### Table of minimum optical phonon frequency and Poisson's ratio for crystals of space group R3m

What follows are calculated minimum optical phonon frequency and Poisson's ratio for 15 crystals of space group R3m. I did the calculations in SIESTA 5.4.2 at the LDA level. The mean atomic mass is not something I calculated. It follows directly from the formula.

```
crystal     min. optical phonon at Γ (cm⁻¹)  Poisson's ratio  mean atomic mass (u)
InCdBiTe                               24.6           0.3411                 141.0
BiSbTe2S                               52.2           0.2658                 123.6
InTe                                   34.1           0.2726                 121.2
GaInBiAs                               35.7           0.2994                 117.1
Sb2Te2Se                               57.5           0.2551                 115.5
ReSeS                                 151.6           0.2575                  99.1
GaInSe2                                45.6           0.2707                  85.6
MoTeS                                 162.5           0.2364                  85.2
Sc2Te2Se                               61.4           0.2496                  84.8
Zn5Hg2TeS6                             16.1           0.3651                  74.9
Al2TeSe                                53.7           0.2532                  65.1
Si6SnPb                                48.3           0.2650                  61.8
Zr2BrN2Cl                             100.1           0.3024                  54.3
Mg2AsBr                                42.4           0.3607                  50.9
Mg2PBr                                 51.7           0.3556                  39.9
```

I get the highest Poisson's ratio for Zn5Hg2TeS6 (0.3651) and the lowest Poisson's ratio for MoTeS (0.2364). Where the Poisson's ratio is higher, the minimum optical phonon frequency is mostly lower.

I'd point out Zr2BrN2Cl and Si6SnPb as a counterexample. Zr2BrN2Cl has a Poisson's ratio of 0.3024 and Si6SnPb one of 0.2650, while their minimum optical phonon frequencies are 100.1 cm⁻¹ and 48.3 cm⁻¹, so the minimum optical phonon frequency of Zr2BrN2Cl is higher. Mg2PBr is another exception: its Poisson's ratio is higher than that of InTe (0.3556 against 0.2726), yet its minimum optical phonon frequency is higher (51.7 cm⁻¹ against 34.1 cm⁻¹). Although ReSeS and Al2TeSe are about level in Poisson's ratio, at 0.2575 and 0.2532, they are well apart in minimum optical phonon frequency, at 151.6 cm⁻¹ and 53.7 cm⁻¹.